For 6 films that contain selenium, the band gap, ionisation energy and electron affinity were calculated with VASP at the PBE+rVV10L level. The results are given in the table. The geometries used were obtained from a preceding relaxation with PBEsol.

```
crystal          crystal structure    film  band gap (eV)  ionisation energy (eV)  electron affinity (eV)
Pb3Te2Se(110)               I4/mmm   9.5 Å           0.65                   4.431                    3.78
Pb2SeS(110)                 P4/mmm  12.0 Å           1.02                   4.370                    3.35
BaSe(001)                rock salt  13.1 Å           1.78                   4.237                    2.46
Sn3Te2Se(11-20)              P-3m1   8.7 Å           0.44                   4.469                    4.03
BeSe(110)              zinc blende   7.3 Å           2.52                   6.013                    3.50
SnPb5Se6(010)                 C2/m  12.9 Å           0.54                   4.339                    3.80
```

Of all entries, Sn3Te2Se(11-20) has the largest electron affinity and BaSe(001) the smallest, with 4.03 eV and 2.46 eV respectively. Where the band gap is larger, the electron affinity is mostly smaller. BeSe(110) goes against this: its band gap is larger than that of Pb2SeS(110) (2.52 eV against 1.02 eV), yet its electron affinity is larger (3.50 eV against 3.35 eV).